Crystals that contain hafnium: bulk modulus and Young's modulus

Below are 11 crystals that contain hafnium with their bulk modulus and Young's modulus. Each value was calculated in UPET with PET-OMat-S.

| crystal | structure | bulk modulus (GPa) | Young's modulus (GPa) |
|---|---|---|---|
| HfSeS | R3m | 44.2 | 67 |
| MgHfAg2Se4 | P-3m1 | 44.8 | 27 |
| ZrHf | R-3m | 87.4 | 90 |
| HfZn3 | Fm-3m | 95.1 | 57 |
| HfTiSi4 | P2/c | 133.1 | 229 |
| HfNi2MoSi8 | P2/m | 136.7 | 170 |
| HfWO5 | Pmm2 | 171.2 | 120 |
| HfVNi4 | Pmmn | 173.3 | 160 |
| HfV2WSi4 | Pm | 177.1 | 235 |
| Zr3Hf3C2N2 | R3 | 183.7 | 259 |
| ZrHfWMo3 | R3m | 193.6 | 169 |

ZrHfWMo3 has the highest bulk modulus in the table, 193.6 GPa. HfSeS has the lowest bulk modulus, 44.2 GPa. The table shows a trend. Where the bulk modulus is higher, the Young's modulus is mostly higher. HfVNi4 is an exception. Its bulk modulus is higher than that of HfTiSi4 (173.3 GPa against 133.1 GPa). Yet its Young's modulus is lower: 160 GPa against 229 GPa. 3 crystals in the table contain tungsten. Their mean bulk modulus is 180.6 GPa, against 112.3 GPa for the rest.